For 7 crystals that contain oxygen, this entry gives volume per atom, density and band gap as obtained from PBEsol calculations in SIESTA. Unlike the other columns, the mean atomic mass requires no calculation beyond the formula.

| crystal | mean atomic mass (u) | volume per atom (Å³) | density (g/cm³) | band gap (eV) |
|---|---|---|---|---|
| SnSiO4 (F-43m) | 35.1 | 23.0 | 2.537 | 2.469 |
| LaBi2ClO4 (P4/mmm) | 82.0 | 17.7 | 7.693 | 1.010 |
| WO3 (P-42_1m) | 58.0 | 13.9 | 6.944 | 0.898 |
| LaScTa2O8 (Cm) | 56.1 | 13.1 | 7.116 | 3.221 |
| NbRu3O8 (Cmmm) | 43.7 | 10.7 | 6.783 | 0.000 |
| ZnGa2GeO6 (I4/m) | 37.3 | 10.7 | 5.808 | 0.272 |
| AlGaO3 (cubic perovskite) | 28.9 | 9.7 | 4.967 | 0.000 |

In most cases, a crystal whose band gap is larger also has a larger volume per atom. Against the trend, LaScTa2O8 combines a larger band gap than LaBi2ClO4 (3.221 eV versus 1.010 eV) with a smaller volume per atom (13.1 Å³ versus 17.7 Å³).

Measured band gaps are usually larger than those calculated with PBEsol.